# Crystals of three elements compared by density, volume per atom and Young's modulus

Below are density, volume per atom and Young's modulus of 9 crystals of three elements. None of the values is measured. They were computed in UPET with PET-OMAD-S.

| crystal | density (g/cm³) | volume per atom (Å³) | Young's modulus (GPa) |
|---|---|---|---|
| TaNb5C6 (Pmm2) | 8.8 | 11.32 | 297.24 |
| Mg4Te3S (Pm-3m) | 4.5 | 23.81 | 86.58 |
| TaW3C4 (Pm-3m) | 15.5 | 10.44 | 362.95 |
| Cs3I2Br (C2/m) | 4.7 | 43.16 | 19.13 |
| Cu2AgSn (P2_1/m) | 9.6 | 15.30 | 82.29 |
| Cu3AgRu4 (R-3m) | 11.1 | 13.17 | 205.83 |
| LiZnPt6 (P4/mmm) | 18.1 | 14.24 | 225.61 |
| TiSiC2 (Ima2) | 3.6 | 11.65 | 185.57 |
| TiRu6Mo (P4/mmm) | 11.3 | 13.79 | 312.76 |

The volume per atom and the Young's modulus tend to move in opposite directions. Crystals with a larger volume per atom mostly have a lower Young's modulus. LiZnPt6 and TiSiC2 form an exception. LiZnPt6 has a larger volume per atom (14.24 Å³ against 11.65 Å³). Its Young's modulus is higher all the same (225.61 GPa against 185.57 GPa). For Young's modulus, TaW3C4 leads with 362.95 GPa. Cs3I2Br comes last with 19.13 GPa. Of the crystals listed, 3 contain carbon. On average, their Young's modulus is 281.92 GPa. For the others it is 155.37 GPa.